**Table of maximum shift of a host atom and density of states near the Fermi level: point defects in crystals that contain yttrium**

This table collects 15 point defects in crystals that contain yttrium. Their maximum shift of a host atom and density of states near the Fermi level were calculated with the unnamed plane-wave code at the PBEsol level.

| crystal | crystal structure | defect | max. shift of a host atom (Å) | DOS within 0.4 eV of the Fermi level (states/eV per atom) |
|---|---|---|---|---|
| Y4Sn3 | I-43d | Y vacancy, cell of 27 atoms | 0.32 | 0.595 |
| Y4TeSe2 | R-3m | Y vacancy (6-fold site), cell of 27 atoms | 0.11 | 0.651 |
| YMnCo | Imma | Y vacancy, cell of 35 atoms | 0.71 | 1.161 |
| Y2InCu | P4/mmm | Cu-on-In antisite, cell of 32 atoms | 0.11 | 0.872 |
| YZrHf2 | Pmm2 | Hf-on-Zr antisite, cell of 32 atoms | 0.01 | 0.962 |
| LaYZn5Pd5 | P3m1 | Zn-on-Pd antisite (next to 3 La, 3 Pd and 6 Zn), cell of 36 atoms | 0.07 | 0.432 |
| YIn5Co | P4/mmm | In-on-Y antisite, cell of 28 atoms | 0.08 | 0.467 |
| Th3Y | Cu3Au type | Th vacancy, cell of 31 atoms | 0.04 | 1.598 |
| YWO4 | Cmmm | W-on-Y antisite, cell of 24 atoms | 0.29 | 0.435 |
| Y3Hf3CoHg2 | Amm2 | Y-on-Hf antisite (next to 2 Co), cell of 27 atoms | 0.16 | 1.125 |
| YMgAg | P-62m | Mg vacancy, cell of 26 atoms | 0.17 | 0.865 |
| YRh | CsCl type | Rh-on-Y antisite, cell of 32 atoms | 0.20 | 0.521 |
| LuYB4C4 | P4/m | Y-on-Lu antisite, cell of 40 atoms | 0.02 | 0.160 |
| Y3Pd4 | R-3 | N interstitial, cell of 29 atoms | 0.19 | 0.474 |
| YInN2 | P4/mmm | Y interstitial, cell of 33 atoms | 2.80 | 0.143 |

If you compare maximum shift of a host atom with density of states near the Fermi level row by row, no consistent trend shows up. Of all entries, the Y interstitial in YInN2 has the lowest density of states near the Fermi level and the Th vacancy in Th3Y the highest, at 0.143 states/eV per atom and 1.598 states/eV per atom respectively.